## Minimum direct gaps of crystals that contain molybdenum

The rows hold 11 crystals that contain molybdenum. Their minimum direct gaps are calculated values, obtained with PBE0@PBE in GPAW 26.7.0. rev-vdW-DF2 was used for the relaxation that preceded these calculations. Mean atomic mass comes from the formula alone, not from the calculations.

<table>
<tr><th>crystal</th><th>structure</th><th>minimum direct gap (eV)</th><th>mean atomic mass (u)</th></tr>
<tr><td>WMoTe4</td><td>Pmma</td><td>1.931</td><td>131.7</td></tr>
<tr><td>WMoTe4</td><td>Cc</td><td>1.940</td><td>131.7</td></tr>
<tr><td>WMo2Te6</td><td>P3m1</td><td>2.172</td><td>126.8</td></tr>
<tr><td>W3MoTeSe7</td><td>P3m1</td><td>2.317</td><td>110.7</td></tr>
<tr><td>WMo2Se6</td><td>P3m1</td><td>2.503</td><td>94.4</td></tr>
<tr><td>Mo2TeSe2S</td><td>P3m1</td><td>1.989</td><td>84.9</td></tr>
<tr><td>MoSe2</td><td>P6_3/mmc</td><td>2.685</td><td>84.6</td></tr>
<tr><td>Mo4TeSe5S2</td><td>P3m1</td><td>1.452</td><td>80.9</td></tr>
<tr><td>WMoS4</td><td>Pmma</td><td>2.658</td><td>68.0</td></tr>
<tr><td>WMo2S6</td><td>P3m1</td><td>2.753</td><td>63.1</td></tr>
<tr><td>WMo2O6</td><td>P3m1</td><td>2.713</td><td>52.4</td></tr>
</table>

Minimum direct gap and mean atomic mass run in opposite directions, as a rule. A larger minimum direct gap mostly comes with a lower mean atomic mass. WMo2Te6 breaks the tendency. With 2.172 eV, its minimum direct gap is larger than the 1.452 eV of Mo4TeSe5S2. Its mean atomic mass of 126.8 u is higher than the 80.9 u of Mo4TeSe5S2. The minimum direct gap of WMo2S6 is the largest here, at 2.753 eV. That of Mo4TeSe5S2 is the smallest, at 1.452 eV. The minimum direct gap of MoSe2 is 2.685 eV, that of WMo2O6 is 2.713 eV, nearly the same. The mean atomic mass is 84.6 u for MoSe2 but 52.4 u for WMo2O6. Split the table. The 6 crystals that contain tellurium average 1.967 eV in minimum direct gap, the remaining ones 2.662 eV.